# A table of elastic constant C13, elastic constant C12 and elastic constant C11 for crystals of three elements

The table below lists the elastic constant C13, elastic constant C12 and elastic constant C11 of 18 crystals of three elements. All values were calculated with rVV10 in the unnamed code.

```
crystal	C13 (GPa)	C12 (GPa)	C11 (GPa)
CSO (R3m)	2	6	12.96
Zr3Te5Se (R3)	13	16	73.94
Ga4TeSe3 (P3m1)	13	20	76.91
CdCoSe2 (P-4m2)	19	21	55.75
Ge4Te3Se (R-3m)	15	22	82.49
Ga3InSe4 (P3m1)	14	23	77.00
ReTeS (R3m)	31	23	101.97
InGeTe3 (R-3)	14	24	63.55
Mo3Te5Se (R3)	23	29	117.45
ScSiS3 (P-31m)	10	29	117.59
W4Te5S3 (P3m1)	15	31	156.10
TaWTe4 (P-3m1)	14	31	107.87
MoTeSe (P-6m2)	15	35	136.72
TaWSe4 (P-3m1)	12	46	157.40
TiMo3S8 (P-6m2)	12	58	187.71
TaWS4 (P-3m1)	10	62	202.30
Al2PN (P-3m1)	44	126	179.29
Co3IrSi4 (R3)	151	152	332.36
```

The elastic constant C12 spans a range from 6 GPa for CSO up to 152 GPa for Co3IrSi4. These are the lowest and highest values in the table. In this table, a higher elastic constant C11 mostly comes with a higher elastic constant C12. We should read this as a tendency, since not every pair of crystals follows it. Ge4Te3Se does not follow this pattern. Its elastic constant C11 of 82.49 GPa is higher than the 63.55 GPa of InGeTe3, yet its elastic constant C12, 22 GPa, is lower than that of InGeTe3 (24 GPa). A simple series shows a clear trend. In TaWS4 62 GPa, TaWSe4 46 GPa, TaWTe4 31 GPa, one element is replaced by the next one down its group, and each replacement lowers the elastic constant C12.